Bulk modulus and refractive index for crystals of space group F-43m

Each row holds one of 11 crystals of space group F-43m. The columns give the bulk modulus and refractive index, calculated with PBEsol in the unnamed code.

| crystal | bulk modulus (GPa) | long-wavelength refractive index |
|---|---|---|
| Zn4SiSnO8 | 175.60 | 2.151 |
| Mg4SiGeO8 | 173.70 | 1.808 |
| BaSrZrTiO6 | 173.53 | 2.346 |
| Mg4TiSiO8 | 167.31 | 1.869 |
| Mg4SiSnO8 | 157.61 | 1.857 |
| Mg4HfSiO8 | 156.15 | 1.844 |
| MgZnIn4O8 | 145.20 | 2.106 |
| TiSiO4 | 116.54 | 1.612 |
| HfGeO4 | 99.07 | 1.523 |
| RbKAlAgF6 | 55.43 | 1.522 |
| CsRbSnCl6 | 11.59 | 1.723 |

The highest bulk modulus in the table belongs to Zn4SiSnO8, at 175.60 GPa. The lowest belongs to CsRbSnCl6, at 11.59 GPa. A higher refractive index tends to go with a higher bulk modulus. The rule does not hold for every pair.

MgZnIn4O8 and Mg4SiGeO8 go against this tendency. MgZnIn4O8 has the higher refractive index of the two (2.106 against 1.808). Yet its bulk modulus is lower (145.20 GPa against 173.70 GPa). Likewise, CsRbSnCl6 runs against the tendency when compared with HfGeO4. Its refractive index of 1.723 is higher than the 1.523 of HfGeO4. Its bulk modulus of 11.59 GPa is lower than the 99.07 GPa of HfGeO4. Split the table by whether the crystals contain silicon. The 6 that do have a mean bulk modulus of 157.82 GPa. The others average 96.96 GPa.